### A comparison of density, mean nearest-neighbour distance and formation energy among crystals that contain phosphorus

For 14 crystals that contain phosphorus, the density, mean nearest-neighbour distance and formation energy were calculated with PET-OMat-S using UPET, and the results are collected in the following table. The mean atomic mass given in the table is not a calculated result but follows directly from the chemical formula.

| crystal | density (g/cm³) | mean nearest-neighbour distance (Å) | mean atomic mass (u) | formation energy (eV/atom) |
|---|---|---|---|---|
| In4As2PN (P-42m) | 5.4 | 2.4058 | 81.8 | −0.058 |
| In3BP4 (P-43m) | 4.5 | 2.2443 | 59.9 | −0.087 |
| In2SbP (P3m1) | 5.1 | 2.6649 | 95.6 | −0.112 |
| Ga3In3Sb2P4 (P3m1) | 4.8 | 2.5385 | 76.8 | −0.170 |
| Al2Ga3Sb4P (Cm) | 4.6 | 2.5728 | 78.1 | −0.180 |
| Al4Ga2Sb3As2P (Pm) | 4.2 | 2.5243 | 66.1 | −0.256 |
| AlIn4As3P2 (R3m) | 4.7 | 2.5727 | 77.3 | −0.262 |
| Ga3In2P5 (I-4m2) | 4.3 | 2.4478 | 59.4 | −0.324 |
| Al3SbAsP (P3m1) | 3.5 | 2.4683 | 51.4 | −0.360 |
| NiP (Pbca) | 5.8 | 2.2537 | 44.8 | −0.438 |
| AlGaAsP (C2) | 3.8 | 2.4175 | 50.7 | −0.457 |
| Al2Ni3P (R-3m) | 6.0 | 2.3665 | 43.5 | −0.481 |
| CaZn2P2 (P-3m1) | 4.0 | 2.5425 | 46.6 | −0.711 |
| Sr2CdP2 (Ibam) | 4.2 | 2.8475 | 69.9 | −0.845 |

Of the crystals listed, In4As2PN has the highest formation energy (−0.058 eV/atom), while the lowest formation energy belongs to Sr2CdP2 (−0.845 eV/atom). In these crystals, a higher mean atomic mass generally goes along with a higher formation energy. Comparing AlIn4As3P2 with In3BP4 shows a departure from the tendency: AlIn4As3P2 has the higher mean atomic mass (77.3 u versus 59.9 u) but the lower formation energy (−0.262 eV/atom versus −0.087 eV/atom).